Below are the effective electron mass and band gap of 8 crystals that contain cadmium. They were calculated, not measured. The method was PBE, and the program was Quantum ESPRESSO 7.5.

| crystal | electron mass (mₑ) | band gap (eV) |
|---|---|---|
| RbScCdN2 (P-4m2) | 0.25 | 0.4 |
| Be4CdSe5 (I-4m2) | 0.25 | 2.3 |
| Al2CdS4 (I-4) | 0.26 | 2.7 |
| CsRbCd2F6 (Fm-3m) | 0.42 | 3.2 |
| Zn2CdSe2S (Cm) | 0.10 | 0.9 |
| MgZn3Cd2O6 (C222) | 0.13 | 0.5 |
| ZrHfCd2O6 (R3) | 0.35 | 2.3 |
| MgZnCd2O4 (Cm) | 0.13 | 0.6 |

The largest band gap in the table belongs to CsRbCd2F6, with 3.2 eV. The smallest belongs to RbScCdN2, with 0.4 eV. Crystals with a larger effective electron mass mostly have a larger band gap as well. RbScCdN2 and Zn2CdSe2S go against this tendency. RbScCdN2 has the larger effective electron mass, 0.25 mₑ against 0.10 mₑ. Yet its band gap is smaller, 0.4 eV against 0.9 eV. The mean band gap is 0.7 eV for the 3 crystals that contain zinc. For the rest it is 2.2 eV.